## Exercise: volume per atom, density and band gap of crystals of four elements

This exercise uses calculated data for 11 crystals of four elements. The table gives volume per atom, density and band gap, obtained with rSCAN in VASP. These results do not show which crystals can actually be made. Some of the crystals are known only from calculations.

| crystal | structure | volume per atom (Å³) | density (g/cm³) | band gap (eV) |
|---|---|---|---|---|
| Cs2NaYBr6 | Fm-3m | 36.20 | 3.93 | 4.7 |
| LaYBe3As4 | P-6m2 | 23.04 | 4.44 | 0.0 |
| Si2GeSnO8 | P1 | 16.67 | 3.12 | 3.7 |
| BaSrZr2O6 | P4/mmm | 14.53 | 5.75 | 3.8 |
| Ta3VN4O4 | Cm | 12.97 | 7.62 | 1.4 |
| WMoSiC | P3m1 | 12.47 | 10.65 | 0.0 |
| BaZrFe2O6 | P4/mmm | 11.30 | 6.41 | 0.0 |
| TaNb4C2N3 | P-6m2 | 11.25 | 9.13 | 0.0 |
| Si3Ge2SnN8 | C2 | 11.00 | 4.96 | 2.8 |
| NbMoCN | C2 | 10.61 | 8.40 | 0.0 |
| Al2SnPbO6 | P4/mmm | 10.21 | 7.74 | 0.0 |

Of all the crystals, WMoSiC has the highest density, with 10.65 g/cm³. At the other end stands Si2GeSnO8, with 3.12 g/cm³. The density and the band gap are roughly opposed here. A higher density generally comes with a smaller band gap. Ta3VN4O4 and LaYBe3As4 run against this tendency. Although Ta3VN4O4 has the higher density (7.62 g/cm³, compared with 4.44 g/cm³ for LaYBe3As4), its band gap of 1.4 eV is larger than the 0.0 eV of LaYBe3As4. Some crystals here contain carbon, namely 3 of them. Their density averages 9.39 g/cm³. The rest average 5.50 g/cm³.